**Point defects in crystals that contain zinc, calculated distance to the site's neighbours, maximum gap near the Fermi level and change in volume per atom**

For 10 point defects in crystals that contain zinc, the distance to the site's neighbours, maximum gap near the Fermi level and change in volume per atom below were calculated with r2SCAN using the unnamed plane-wave code.

```
crystal     crystal structure                      defect  mean distance to neighbours (Å)  max. gap near the Fermi level (eV)  change in volume (%)
Mg3Zn2CdO6               P31m  Li-doped, cell of 36 atoms                            1.963                                 2.2                  −0.9
MgZnCd2S4                P3m1   B-doped, cell of 32 atoms                            1.971                                 2.1                   1.6
Mg5ZnO6                  Amm2                       5% Li                            2.095                                 3.1                  −0.6
Mg3ZnO4                  Cmmm  Li-doped, cell of 48 atoms                            2.161                                 4.3                  −0.5
ZnO                  wurtzite  Sb-doped, cell of 36 atoms                            2.172                                 1.5                   3.3
InGaZnO4                  R3m  Se-doped, cell of 28 atoms                            2.235                                 1.9                   0.7
ZnMoO4                   P2/c   S-doped, cell of 48 atoms                            2.331                                 1.6                   2.8
ZnP2                   Pna2_1  As-doped, cell of 24 atoms                            2.375                                 1.6                   1.1
ZnGeAs2                 I-42d  Si-doped, cell of 32 atoms                            2.388                                 0.6                  −0.4
MgZn2Te3                   Cm                      25% Al                            2.674                                 1.8                  −0.4
```

As a rule, the distance to the site's neighbours is smaller where the maximum gap near the Fermi level is larger. MgZn2Te3 with 25% Al is an exception: its maximum gap near the Fermi level is larger than that of Sb-doped ZnO (1.8 eV against 1.5 eV), yet its distance to the site's neighbours is larger (2.674 Å against 2.172 Å).